Calculations with PBE in VASP gave the density and volume per atom of 15 crystals of space group P3m1 shown in the table. The mean atomic mass listed for each crystal follows directly from its formula.

| crystal | density (g/cm³) | volume per atom (Å³) | mean atomic mass (u) |
|---|---|---|---|
| LiH | 0.71 | 9.33 | 4.0 |
| B3N | 2.04 | 9.47 | 11.6 |
| Si5C19 | 3.23 | 7.89 | 15.4 |
| ScAl7N8 | 3.24 | 11.08 | 21.6 |
| Mg4Se | 1.89 | 30.90 | 35.2 |
| AlGa5N6 | 5.50 | 11.57 | 38.3 |
| Ga3B2As | 5.72 | 14.78 | 51.0 |
| GaB2As3 | 5.16 | 16.97 | 52.7 |
| ZnSnN2 | 6.98 | 12.61 | 53.0 |
| Na4BeHg2 | 4.49 | 26.52 | 71.7 |
| Ti2SiTe2 | 5.58 | 22.55 | 75.8 |
| CaGaSnSb | 4.58 | 31.77 | 87.6 |
| GaIn5As6 | 5.28 | 28.63 | 91.1 |
| HfC | 11.96 | 13.22 | 95.3 |
| Ho4S | 6.02 | 38.19 | 138.4 |

Crystals with a higher mean atomic mass tend to have a higher density. One exception: mean atomic mass is 87.6 u for CaGaSnSb and 51.0 u for Ga3B2As, while density is 4.58 g/cm³ for CaGaSnSb and 5.72 g/cm³ for Ga3B2As, so the density of CaGaSnSb is lower despite its higher mean atomic mass. Volume per atom: 31.77 Å³ for CaGaSnSb, 14.78 Å³ for Ga3B2As. This difference outweighs the heavier atoms of CaGaSnSb, which is therefore the less dense crystal. Of all entries, HfC has the highest density, at 11.96 g/cm³, and LiH the lowest, at 0.71 g/cm³.